This report covers 12 crystals of three elements. Their effective electron mass, effective hole mass and minimum direct gap were obtained from optB86b-vdW calculations carried out in VASP 6.6.1 and are given in the following table. Prior to these calculations, the crystal structures had been relaxed with PBE+D3(BJ). The mean atomic mass is given by the composition and is therefore independent of the calculations reported here.

```
crystal           mean atomic mass (u)  electron mass (mₑ)  hole mass (mₑ)  minimum direct gap (eV)
MoSeS (R3m)                       69.0                 0.6             0.8                    1.649
TaReS4 (Pm)                       82.6                 0.7             0.8                    1.375
MgH2O2 (P-3m1)                    11.7                 0.4             1.3                    4.486
Bi4Te3S3 (Cm)                    131.5                 0.3             0.3                    0.440
AlCuI4 (C2/m)                     99.7                 0.6             0.9                    0.709
W2TeSe3 (P2_1/m)                 122.0                 0.5             1.0                    0.981
Ga3InSe4 (P3m1)                   80.0                 0.1             0.2                    0.481
WSeS (R3m)                        98.3                 0.5             0.7                    1.817
LaIO (P4/nmm)                     93.9                 0.8             0.7                    3.189
Al4Se3S (P3m1)                    47.1                 0.7             0.5                    2.215
MgCdCl4 (C2/m)                    46.4                 0.4             1.5                    4.026
MoTeSe (P6_3mc)                  100.8                 0.5             1.1                    1.304
```

In general, the higher the mean atomic mass, the smaller the minimum direct gap, with some exceptions. The comparison of WSeS with Ga3InSe4 runs against this tendency. Although the mean atomic mass of WSeS is higher, at 98.3 u compared with 80.0 u, its minimum direct gap of 1.817 eV is larger than the 0.481 eV of Ga3InSe4. Likewise, LaIO has a higher mean atomic mass than MoSeS (93.9 u and 69.0 u, respectively), while the minimum direct gap of LaIO, 3.189 eV, is larger than the value of 1.649 eV found for MoSeS. An almost identical mean atomic mass, 47.1 u for Al4Se3S and 46.4 u for MgCdCl4, does not lead to a similar minimum direct gap. The values are 2.215 eV and 4.026 eV.